For 16 films that contain lithium, we calculated the surface energy and band gap with PBE, using GPAW 26.7.0, and collect the results in the following table.

| crystal | crystal structure | film | surface energy (J/m²) | band gap (eV) |
|---|---|---|---|---|
| LiI(10-10) | wurtzite | 7.9 Å | 0.11 | 4.5 |
| Li2ICl(11-20) | R-3m | 10.0 Å | 0.14 | 3.6 |
| Li3AgBrCl3(100) | I4mm | 5.2 Å | 0.10 | 3.2 |
| Li3PS4(100) | I-42m | 5.6 Å | 0.41 | 2.7 |
| Li2PdH4(101) | I4/mmm | 3.7 Å | 0.19 | 2.5 |
| Li4SiGeS6(010) | Cm | 11.8 Å | 0.22 | 2.4 |
| LiAlS2(11-20) | R3m | 5.7 Å | 0.38 | 2.1 |
| Li2ScBiS4(010) | C2/m | 9.5 Å | 0.62 | 1.2 |
| LiAg(001) | I4_1/amd | 9.1 Å | 0.67 | 0.0 |
| Ca2LiMg(110) | Heusler | 8.4 Å | 0.51 | 0.0 |
| Li3Al2(0001) | R-3m | 14.1 Å | 1.90 | 0.0 |
| LiCuPb(11-20) | P6_3/mmc | 7.0 Å | 0.64 | 0.0 |
| LiCu3(100) | I4/mmm | 7.3 Å | 1.09 | 0.0 |
| LiPd3(111) | Cu3Au type | 4.5 Å | 1.18 | 0.0 |
| Na2LiSn(10-10) | P6_3/mmc | 4.3 Å | 0.44 | 0.0 |
| CaLi2Si(110) | P4/mmm | 5.0 Å | 0.40 | 0.0 |

Looking down the table, one sees that the surface energy mostly runs opposite to the band gap: crystals with a larger band gap usually have a lower surface energy. Li2ScBiS4(010) is an exception to this trend: its band gap is larger than that of CaLi2Si(110) (1.2 eV against 0.0 eV), yet its surface energy is higher (0.62 J/m² against 0.40 J/m²). Here, too, the tendency does not hold for Li3PS4(100) compared with Li4SiGeS6(010). With 2.7 eV, Li3PS4(100) has the larger band gap of the two (against 2.4 eV for Li4SiGeS6(010)), but its surface energy, 0.41 J/m², is higher than that of Li4SiGeS6(010), 0.22 J/m².